## A worked example: volume per atom and minimum direct gap in crystals that contain aluminium

We calculated the volume per atom and minimum direct gap of 15 crystals that contain aluminium with PBE, running the calculations in GPAW. The table gathers the results.

| crystal | structure | volume per atom (Å³) | minimum direct gap (eV) |
|---|---|---|---|
| AlB2N3 | I-4m2 | 7.412 | 3.6 |
| YAlO3 | Imma | 10.433 | 4.4 |
| La2ScAl3O9 | Cmmm | 10.686 | 2.4 |
| ScAlInN3 | Imm2 | 11.042 | 1.9 |
| NbAlO4 | C2/m | 12.030 | 3.9 |
| Al2In3N5 | R3m | 13.778 | 0.4 |
| Ti2AlPt2P | R3m | 17.459 | 0.7 |
| Al2GaAsP2 | P3m1 | 21.893 | 1.5 |
| Zn2AlCuSe4 | I-42m | 22.939 | 0.8 |
| Al7GaAs8 | P-4m2 | 23.637 | 1.5 |
| Ga3AlAs4 | Pm | 23.875 | 0.4 |
| AlGaSbAs | R3m | 26.707 | 0.3 |
| Al2GaSb2As | I-4m2 | 27.735 | 0.4 |
| Al2Te3 | R3 | 32.708 | 0.6 |
| ScAlBi2 | R3m | 35.785 | 0.5 |

Start by finding the ends of the range. ScAlBi2 has the largest volume per atom in the table, 35.785 Å³, and AlB2N3 has the smallest volume per atom, 7.412 Å³. As a rough rule, crystals with a larger volume per atom tend to have a smaller minimum direct gap. Al7GaAs8 and Al2In3N5 run against this tendency. Al7GaAs8 has the larger volume per atom of the two (23.637 Å³ and 13.778 Å³), while its minimum direct gap is larger (1.5 eV and 0.4 eV). The same kind of deviation appears for Al2Te3 and Ga3AlAs4. Although Al2Te3 has the larger volume per atom of the two (32.708 Å³ versus 23.875 Å³), its minimum direct gap is larger: 0.6 eV for Al2Te3 and 0.4 eV for Ga3AlAs4. Group the crystals by whether they contain nitrogen. The 3 that do have a mean volume per atom of 10.744 Å³, the others one of 22.157 Å³.